This table collects calculated minimum optical phonon frequency, maximum zone-centre phonon frequency without LO shift and shear modulus for 11 crystals that contain silicon. The calculations were carried out in UPET with PET-OMat-S.

<table>
<tr><th>crystal</th><th>structure</th><th>min. optical phonon at Γ (cm⁻¹)</th><th>max. phonon at Γ, no LO shift (cm⁻¹)</th><th>shear modulus (GPa)</th></tr>
<tr><td>Si7C5</td><td>Cm</td><td>88.68</td><td>1478.2</td><td>49</td></tr>
<tr><td>SiO2</td><td>P3_221</td><td>120.41</td><td>1134.1</td><td>44</td></tr>
<tr><td>Hf2SiN4</td><td>Imma</td><td>-156.54</td><td>849.6</td><td>90</td></tr>
<tr><td>Si3Ge7</td><td>R3m</td><td>49.05</td><td>453.7</td><td>49</td></tr>
<tr><td>HfNi3Si3Ge</td><td>Pm</td><td>68.57</td><td>435.5</td><td>49</td></tr>
<tr><td>NiIr3Si2Ge2</td><td>Pm</td><td>84.62</td><td>419.8</td><td>67</td></tr>
<tr><td>Co3NiSi2Ge2</td><td>Pm</td><td>126.34</td><td>392.5</td><td>70</td></tr>
<tr><td>CoPtSiGe</td><td>P2_1/m</td><td>83.38</td><td>360.4</td><td>68</td></tr>
<tr><td>Nb4Zn3Ga6Si3</td><td>Pmm2</td><td>78.02</td><td>358.4</td><td>72</td></tr>
<tr><td>Rh2SiGe</td><td>Pmn2_1</td><td>109.69</td><td>357.3</td><td>78</td></tr>
<tr><td>SiSn11</td><td>Cm</td><td>23.84</td><td>289.9</td><td>20</td></tr>
</table>

Hf2SiN4 comes out with the highest shear modulus in the table, 90 GPa, whilst SiSn11 has the lowest shear modulus, 20 GPa. The maximum zone-centre phonon frequency without LO shift and the shear modulus do not appear to be related in any obvious way here.

Any negative entry among the phonon frequencies listed here represents an imaginary frequency, and this shows that the structure is unstable in its present form.